# Computed band gaps for a set of crystals that contain selenium

Below we give the band gaps for 20 crystals that contain selenium, as calculated with mBJ in VASP. Before computing these values, we optimize the structures with r2SCAN. The mean atomic mass does not come from the calculations but follows directly from the formula.

| crystal | band gap (eV) | mean atomic mass (u) |
|---|---|---|
| Zn2BeSeS2 (I-4m2) | 3.75 | 47 |
| Zn6SeS5 (P3m1) | 3.09 | 53 |
| Mg4TeSe3 (P3m1) | 2.89 | 58 |
| MgSc2Se4 (spinel) | 1.87 | 61 |
| Sc2ZnSe4 (spinel) | 1.07 | 67 |
| Zn3HgSe2S2 (Cm) | 1.63 | 77 |
| Zn4TeSe3 (P3m1) | 1.85 | 78 |
| MnGaSe2I (P2/m) | 1.02 | 82 |
| BaCu2Se2 (I4/mmm) | 0.99 | 84 |
| In2CdSe4 (P-42m) | 1.87 | 94 |
| HfSiSe (P4/nmm) | 0.00 | 95 |
| Mg2PbTe2Se (Imm2) | 1.99 | 98 |
| GaIn3Te2Se2 (F222) | 0.31 | 103 |
| GaInTl2Se4 (I-42m) | 1.28 | 114 |
| Cd5Te4Se (R3m) | 1.47 | 115 |
| HfSnTe2Se2 (C2) | 0.83 | 118 |
| Cd2HgTe2Se (P3m1) | 0.51 | 127 |
| CdPbTeSe (R3m) | 0.66 | 132 |
| Zn2Hg3Te4Se (Cm) | 0.65 | 132 |
| Pb4Te3Se (C2/m) | 1.14 | 161 |

- A larger band gap mostly goes with a lower mean atomic mass in this set.
- Compared with HfSiSe, Pb4Te3Se has a larger band gap (1.14 eV against 0.00 eV), yet a higher mean atomic mass (161 u against 95 u), contrary to the trend.
- For the 3 entries that contain sulfur, the average band gap comes to 2.82 eV, while the remaining entries average 1.20 eV.

These results say nothing about whether all the crystals can be made, and several of them are so far only hypothetical.